The following 19 point defects in crystals that contain titanium are shown with maximum gap near the Fermi level and maximum atomic spin moment. The calculations used r2SCAN and were run in VASP.

| crystal | crystal structure | defect | max. gap near the Fermi level (eV) | max. spin moment of an atom (μB) |
|---|---|---|---|---|
| BaTiAg2S4 | I222 | Ti-on-Ag antisite, cell of 32 atoms | 0.40 | 1.30 |
| Y2Ti2O7 | Fd-3m | N-doped, cell of 44 atoms | 1.58 | 0.54 |
| HfTiPb2O6 | I4mm | Sb-doped, cell of 40 atoms | 2.73 | 0.54 |
| Hf2TiVO8 | Cm | O vacancy (next to 2 Hf and 1 V), cell of 35 atoms | 1.91 | 1.42 |
| TiSiC2 | Cm | P-doped, cell of 40 atoms | 0.57 | 0.16 |
| TiO2 | P4_2/mnm | N-doped, cell of 24 atoms | 1.28 | 0.56 |
| Zr2HfTiO8 | C222 | Y-doped, cell of 36 atoms | 2.81 | 0.55 |
| HfTiO4 | Pmc2_1 | Hf interstitial, cell of 25 atoms | 2.98 | 0.55 |
| ZrHfTi2O8 | Cmm2 | 12.5% V | 0.98 | 0.98 |
| TiNiO3 | R-3 | 12.5% Cu | 1.44 | 1.65 |
| MgTiO3 | – | Mg-on-Ti antisite, sheet, cell of 30 atoms | 3.20 | 0.29 |
| CaTiGeO5 | C2/c | Cl-doped, cell of 32 atoms | 3.01 | 0.49 |
| ThTi2O6 | C2/c | H interstitial, cell of 37 atoms | 3.19 | 0.39 |
| TiCoSb | half-Heusler | Co vacancy, cell of 23 atoms | 0.71 | 0.25 |
| Ba2HfTiO6 | Fm-3m | V-doped, cell of 40 atoms | 1.77 | 0.98 |
| ZrTiP2Cl2 | – | Bi-doped, sheet, cell of 36 atoms | 0.65 | 0.12 |
| TiZn2O4 | P4_322 | Au-doped, cell of 28 atoms | 0.31 | 0.50 |
| Zr3TiO8 | P-43m | 3.12% N | 3.09 | 0.42 |
| SrTiO3 | I4/mcm | Rh-doped, cell of 40 atoms | 1.42 | 0.61 |

The maximum gap near the Fermi level and the maximum atomic spin moment show no clear relation here. The Mg-on-Ti antisite in MgTiO3 has the largest maximum gap near the Fermi level in the table, 3.20 eV. Au-doped TiZn2O4 has the smallest maximum gap near the Fermi level, 0.31 eV.

The maximum gap near the Fermi level of TiNiO3 with 12.5% Cu (1.44 eV) is close to that of Rh-doped SrTiO3 (1.42 eV). The maximum atomic spin moment, though, is 1.65 μB for TiNiO3 with 12.5% Cu and 0.61 μB for Rh-doped SrTiO3. Crystals that contain oxygen, 15 of them, have a mean maximum gap near the Fermi level of 2.11 eV. The remaining ones have a mean of 0.58 eV.